**Longitudinal speed of sound, minimum optical phonon frequency and bulk modulus, crystals that contain germanium**

The table lists longitudinal speed of sound, minimum optical phonon frequency and bulk modulus for 12 crystals that contain germanium. All values are calculated with PET-MAD-S 1.6 in UPET.

\begin{tabular}{lrrrr}
\hline
crystal & structure & longitudinal speed of sound (km/s) & min. optical phonon at Γ (cm⁻¹) & bulk modulus (GPa) \\
\hline
MoSiGe & Fdd2 & 6.632 & 144 & 170.72 \\
Cd2SiGeO6 & R3 & 6.490 & 120 & 186.21 \\
TaWSi3Ge & Cm & 5.950 & 143 & 168.80 \\
Si3Ge2Sn & Imm2 & 5.474 & 76 & 69.96 \\
GeSn6C5 & R3 & 5.467 & 82 & 109.24 \\
Si5GeSn2 & P3m1 & 5.394 & 39 & 68.31 \\
TiWGe2 & P4mm & 5.157 & 124 & 149.58 \\
RuGe & P2\_13 & 4.898 & 102 & 150.94 \\
SiGe5 & P2\_1 & 4.761 & 62 & 60.13 \\
TaNbGe2 & P4/mmm & 4.730 & -68 & 148.05 \\
Ge3TeS2 & P-3m1 & 4.620 & -139 & 58.58 \\
BaScGeH & P-6m2 & 4.415 & -135 & 48.52 \\
\hline
\end{tabular}

Minimum optical phonon frequency ranges from -139 cm⁻¹ for Ge3TeS2 to 144 cm⁻¹ for MoSiGe. On the whole, the higher the minimum optical phonon frequency, the higher the bulk modulus. Against the trend, TaWSi3Ge has a higher minimum optical phonon frequency than Cd2SiGeO6, 143 cm⁻¹ against 120 cm⁻¹, while its bulk modulus of 168.80 GPa is lower than the 186.21 GPa of Cd2SiGeO6. The 6 crystals that contain silicon have a mean minimum optical phonon frequency of 97 cm⁻¹, the others -6 cm⁻¹. Any negative frequency in the table represents an imaginary phonon mode, meaning that the structure cannot be stable in this form.